Table of mean nearest-neighbour distance, Fermi velocity, formation energy and density of states near the Fermi level: crystals of two elements

This table holds mean nearest-neighbour distance, Fermi velocity, formation energy and density of states near the Fermi level of 13 crystals of two elements, all worked out by calculation in GPAW 26.7.0 with PBEsol.

| crystal | mean nearest-neighbour distance (Å) | mean Fermi velocity (×10⁵ m/s) | formation energy (eV/atom) | DOS within 0.2 eV of the Fermi level (states/eV per atom) |
|---|---|---|---|---|
| NiSi2 (fluorite) | 2.340 | 6.635 | −0.44 | 0.29 |
| Co3Rh (P-6m2) | 2.466 | 2.960 | 0.06 | 1.09 |
| Ni2Pd (Immm) | 2.516 | 2.500 | 0.05 | 1.61 |
| Ti2V (P-6m2) | 2.608 | 2.138 | 0.09 | 1.42 |
| ZnAl (CsCl type) | 2.727 | 16.718 | 0.13 | 0.36 |
| ZrAs (NiAs type) | 2.729 | 4.178 | −1.14 | 0.61 |
| CaZn2 (P6/mmm) | 2.749 | 6.220 | −0.24 | 0.66 |
| TaCu (WC type) | 2.762 | 4.816 | 0.26 | 0.63 |
| PtTe (NiAs type) | 2.787 | 6.479 | −0.23 | 0.56 |
| TiAg3 (I4/mmm) | 2.818 | 2.935 | 0.05 | 0.80 |
| CaCd2 (I4/mmm) | 3.069 | 7.896 | −0.27 | 0.42 |
| ZnHg3 (Cu3Au type) | 3.089 | 12.455 | 0.09 | 0.33 |
| SrLa (CsCl type) | 3.792 | 2.635 | 0.25 | 1.72 |

- The smallest mean nearest-neighbour distance is that of NiSi2, 2.340 Å. The largest is that of SrLa, 3.792 Å.
- No clear pattern links the formation energy to the mean nearest-neighbour distance among these crystals.
- For ZrAs and TaCu the mean nearest-neighbour distance is nearly equal, 2.729 Å against 2.762 Å, whilst the formation energy is −1.14 eV/atom against 0.26 eV/atom.